# Band gap and effective electron mass of crystals of three elements, calculated values

The following table holds 9 crystals of three elements together with their band gap and effective electron mass, all calculated by me with revPBE+D3(BJ) in Quantum ESPRESSO 7.5. I took the crystal structures from earlier relaxations with PBE+D3(BJ).

```
crystal	structure	band gap (eV)	electron mass (mₑ)
BiSBr	Pnma	1.95	0.4
MgPbO2	P4mm	1.76	0.6
MgGeO2	P4mm	1.57	0.7
Al4Se3S	P3m1	1.29	0.7
HgPbSe2	R3m	0.64	0.9
HgPbS2	R3m	0.48	0.2
In4Se3S	P3m1	0.45	0.1
Al4PN3	P-6m2	0.35	0.1
B4PN3	P-6m2	0.32	0.1
```

Crystals with a larger effective electron mass mostly have a larger band gap as well. One counterexample is HgPbSe2 compared with BiSBr. Its effective electron mass is larger (0.9 mₑ versus 0.4 mₑ), while its band gap is smaller (0.64 eV versus 1.95 eV).

Measured band gaps are usually larger than those calculated with revPBE+D3(BJ).